# A table of volumes per atom for crystals that contain germanium

This table gives calculated values of volumes per atom for 9 crystals that contain germanium. The calculations were done with PET-OMat-S in UPET. The mean atomic mass is fixed by the formula alone, so it does not depend on the calculations.

```
crystal	volume per atom (Å³)	mean atomic mass (u)
TiCr2Ge6 (C222)	14.80	65
HfSi3Ge2C2 (Pm)	15.24	54
Pd2Ir2SiGe (P3m1)	15.34	116
Ge3P2N2 (P2_1/m)	17.28	44
Si6Ge5C (P31m)	19.44	45
SiGe (R3m)	21.95	50
Ge4Sn (C2/m)	26.33	82
Sr2Al2GaGe (Pmm2)	26.47	62
SiGe5Sn2 (P3m1)	26.47	79
```

If you compare the volume per atom with the mean atomic mass, you will not find any clear pattern here. Compare HfSi3Ge2C2 with Pd2Ir2SiGe. Their volume per atom is almost identical, at 15.24 Å³ and 15.34 Å³, yet the mean atomic mass is 54 u for HfSi3Ge2C2 and 116 u for Pd2Ir2SiGe.